Crystals of space group R-3m that contain nitrogen: Fermi velocity, phonon-limited resistivity at 300 K and lattice parameter c

In the table below, 16 crystals of space group R-3m that contain nitrogen are listed together with their Fermi velocity, phonon-limited resistivity at 300 K and lattice parameter c, which were calculated with r2SCAN using the unnamed code.

| crystal | mean Fermi velocity (×10⁵ m/s) | resistivity from phonons at 300 K (μΩ cm) | c (Å) |
|---|---|---|---|
| ScHfN2 | 8.80 | 10.87 | 15.63 |
| Hf2CN | 9.38 | 11.08 | 15.90 |
| YHfN2 | 9.10 | 12.26 | 16.41 |
| Zr2CN | 8.54 | 12.80 | 16.12 |
| ScZrN2 | 8.16 | 13.35 | 15.74 |
| YZrN2 | 8.39 | 13.91 | 16.48 |
| LuZrN2 | 8.36 | 14.36 | 16.17 |
| ScTiN2 | 5.82 | 15.15 | 15.15 |
| ZrHfN2 | 8.56 | 19.00 | 15.87 |
| LaZrN2 | 7.37 | 20.97 | 17.69 |
| LaHfN2 | 7.17 | 21.57 | 17.77 |
| HfTiN2 | 6.46 | 22.18 | 15.12 |
| Ti2AlN | 3.54 | 22.29 | 20.64 |
| Mg2InN | 5.77 | 30.45 | 22.66 |
| Zn2InN | 5.94 | 40.35 | 20.50 |
| InCd2N | 5.37 | 42.73 | 22.11 |

A higher phonon-limited resistivity at 300 K tends to go with a lower Fermi velocity in this table. ZrHfN2 and ScZrN2 run against this tendency. Although ZrHfN2 has the higher phonon-limited resistivity at 300 K (19.00 μΩ cm, compared with 13.35 μΩ cm for ScZrN2), its Fermi velocity of 8.56 ×10⁵ m/s is higher than the 8.16 ×10⁵ m/s of ScZrN2. The tendency is also not followed by LaHfN2 and ScTiN2. For LaHfN2, the phonon-limited resistivity at 300 K (21.57 μΩ cm) is higher than for ScTiN2 (15.15 μΩ cm), but the Fermi velocity (7.17 ×10⁵ m/s) is higher than for ScTiN2 (5.82 ×10⁵ m/s). For the 3 crystals that contain indium, the mean phonon-limited resistivity at 300 K is 37.84 μΩ cm. For the remaining crystals it is 16.14 μΩ cm. Of the crystals listed, InCd2N has the highest phonon-limited resistivity at 300 K, at 42.73 μΩ cm, and ScHfN2 the lowest, at 10.87 μΩ cm. Along ScZrN2 13.35 μΩ cm, YZrN2 13.91 μΩ cm, LaZrN2 20.97 μΩ cm, where only one element moves down its group, each step is accompanied by a rise in the phonon-limited resistivity at 300 K.